Comparing bulk modulus and lattice parameter a across crystals of space group P31m that contain arsenic

For 13 crystals of space group P31m that contain arsenic, the bulk modulus and lattice parameter a were calculated with PET-OMat-S. The calculations were done in UPET. The table shows the results.

```
crystal,bulk modulus (GPa),a (Å)
Al6AsN5,155,5.6816
Ca6As3Br2Cl,32,7.6303
Ga6As3P2N,74,6.6681
Ga6Sb3AsP2,54,7.2186
In6AsN5,101,6.4166
AlGa2In3As6,51,7.2950
Ga6Sb3As2P,51,7.2712
Ca3Zn6Bi2As3P,48,7.4895
Ga6AsN5,136,5.8172
Al3In3Sb2AsP3,53,7.2891
AlGa2In3Sb3As3,43,7.5803
Ca6As3BrCl2,32,7.6127
Cd2BiAsSe6,25,6.6910
```

- The largest lattice parameter a in the table belongs to Ca6As3Br2Cl (7.6303 Å). The smallest lattice parameter a belongs to Al6AsN5 (5.6816 Å).
- When the bulk modulus is higher, the lattice parameter a is usually smaller.
- One exception can be seen when AlGa2In3As6 is compared with Cd2BiAsSe6. AlGa2In3As6 has the higher bulk modulus, 51 GPa against 25 GPa. But its lattice parameter a is larger, 7.2950 Å against 6.6910 Å.
- In the series Al6AsN5 5.6816 Å, Ga6AsN5 5.8172 Å, In6AsN5 6.4166 Å, one element is replaced by the next one down its group. Each step increases the lattice parameter a.